The table lists maximum shift of a host atom and outward shift of the neighbours for 13 point defects in crystals that contain lithium, calculated with PET-OMat-S in UPET.

| crystal | crystal structure | defect | max. shift of a host atom (Å) | mean outward shift of neighbours (Å) |
|---|---|---|---|---|
| Li2AuGe | F-43m | Li-on-Au antisite, cell of 32 atoms | 0.040 | 0.00 |
| Li2AgSn | F-43m | Li vacancy (next to 4 Ag and 4 Li), cell of 31 atoms | 0.240 | -0.13 |
| LiCrAsBr | P3m1 | As vacancy, cell of 35 atoms | 0.265 | 0.18 |
| Li2VAlO4 | P2/m | V vacancy, cell of 31 atoms | 0.223 | 0.14 |
| Li2CdAu | Heusler | Cd-on-Au antisite, cell of 32 atoms | 0.070 | 0.07 |
| KNaLi2Se2 | P4mm | K-on-Na antisite, cell of 24 atoms | 0.093 | 0.02 |
| Li4PbSe2I2 | P4/mmm | Se vacancy, cell of 35 atoms | 0.142 | 0.13 |
| Li2Mg3As2S | P4/mmm | As vacancy, cell of 31 atoms | 0.458 | 0.19 |
| LiGa2CuS4 | I-42m | Ga vacancy, cell of 31 atoms | 0.125 | -0.10 |
| NaLi3H8N4 | I-4 | Li vacancy (6-fold site), cell of 31 atoms | 0.514 | -0.04 |
| Li2TiO3 | Immm | Ti-on-Li antisite, cell of 30 atoms | 0.155 | -0.07 |
| LiInSnO4 | Pmc2_1 | In vacancy, cell of 27 atoms | 1.617 | 0.21 |
| NaLiTa2O6 | R3 | Ta vacancy (site 1 of 2), cell of 39 atoms | 0.797 | -0.20 |

The largest maximum shift of a host atom belongs to the In vacancy in LiInSnO4 (1.617 Å), the smallest to the Li-on-Au antisite in Li2AuGe (0.040 Å). Knowing the maximum shift of a host atom of a crystal here says little about its outward shift of the neighbours. Of the crystals listed, 4 contain oxygen. Their mean maximum shift of a host atom is 0.698 Å, that of the others 0.216 Å.